**Numerical experiment: density and volume per atom of crystals that contain nickel**

In this experiment 10 crystals that contain nickel were calculated with PBE in CP2K, and their density and volume per atom are set out below. The column of mean atomic mass derives from the formula alone, not from the calculations.

```
crystal         structure  density (g/cm³)  mean atomic mass (u)  volume per atom (Å³)
TiNiSi2            Pmn2_1              5.2                  40.7                 13.09
Zr2ZnAl2Ni           C2/m              5.9                  60.1                 17.02
NiPtSn2             P-3m1             10.4                 122.8                 19.58
NiCu2            fluorite              7.4                  61.9                 13.88
TiAlNi2           Heusler              6.2                  48.1                 12.83
Ni3RuSi2Ge2            Pm              7.4                  59.8                 13.43
Ni3Ag3Mo2              Pm              9.7                  86.4                 14.75
CoNi2RuSi8           Cmmm              5.1                  41.8                 13.65
TiNiSn       half-Heusler              7.0                  75.1                 17.80
Ni3PtSi2Ge2          P4mm              8.8                  71.6                 13.48
```

Sorting the table by density shows the mean atomic mass increasing for the most part. An exception is NiCu2: its density is higher than that of TiNiSn (7.4 g/cm³ against 7.0 g/cm³), yet its mean atomic mass is lower (61.9 u against 75.1 u). The lower density of TiNiSn compared with NiCu2, despite its heavier atoms, is explained by the volume per atom: 17.80 Å³ for TiNiSn against 13.88 Å³ for NiCu2. Averaged over the 3 crystals that contain titanium, the density is 6.1 g/cm³, against 7.8 g/cm³ for the others. Of the crystals in the table, NiPtSn2 has the highest density, at 10.4 g/cm³, and CoNi2RuSi8 the lowest, at 5.1 g/cm³.